### Table of density and volume per atom for crystals of space group P4/mmm that contain gold

For 7 crystals of space group P4/mmm that contain gold, the density and volume per atom were calculated with CHGNet 0.3.0, using the chgnet package, and are collected in the table. The mean atomic mass was obtained from the formula, not from the calculations.

| crystal | mean atomic mass (u) | density (g/cm³) | volume per atom (Å³) |
|---|---|---|---|
| Mn2CoAu | 91.4 | 10.797 | 14.1 |
| CuAu | 130.3 | 14.450 | 15.0 |
| Mn2ZnAu | 93.1 | 9.815 | 15.7 |
| AuPd | 151.7 | 15.041 | 16.7 |
| TaAu | 189.0 | 17.725 | 17.7 |
| TiAu2MoO6 | 63.4 | 8.520 | 12.4 |
| AuPt | 196.0 | 19.232 | 16.9 |

At the top of the range in volume per atom stands TaAu with 17.7 Å³. At the bottom stands TiAu2MoO6 with 12.4 Å³. Where the mean atomic mass is higher, the volume per atom is usually larger too. Not all crystals follow this pattern. For CuAu, the mean atomic mass is 130.3 u and thus higher than the 93.1 u of Mn2ZnAu, while the volume per atom of CuAu (15.0 Å³) is smaller than that of Mn2ZnAu (15.7 Å³).